Calculations with rev-vdW-DF2 in Quantum ESPRESSO provide the band gap, electron affinity and mean nearest-neighbour distance of 8 single layers that contain tellurium, which are set out in the table below.

```
crystal     band gap (eV)  electron affinity (eV)  mean nearest-neighbour distance (Å)
FePTe3              0.000                    4.92                                2.494
PbPTe3              1.028                    4.28                                2.610
AlTe                1.861                    3.31                                2.615
GeSnSb4Te8          0.564                    4.36                                3.018
GeSnBi4Te8          0.696                    4.46                                3.057
PbBi2Te4            1.031                    4.54                                3.142
Bi2Te3              1.004                    4.58                                3.110
Ga5InTe6            1.296                    3.88                                2.597
```

Within this set, FePTe3 has the largest electron affinity, at 4.92 eV, whereas AlTe has the smallest electron affinity, at 3.31 eV. Broadly speaking, the electron affinity falls as the band gap rises in this set, so that crystals with a larger band gap mostly show a smaller electron affinity. An exception can be seen in PbBi2Te4 compared with GeSnSb4Te8, since PbBi2Te4 has a larger band gap (1.031 eV as opposed to 0.564 eV) but a larger electron affinity (4.54 eV as opposed to 4.36 eV).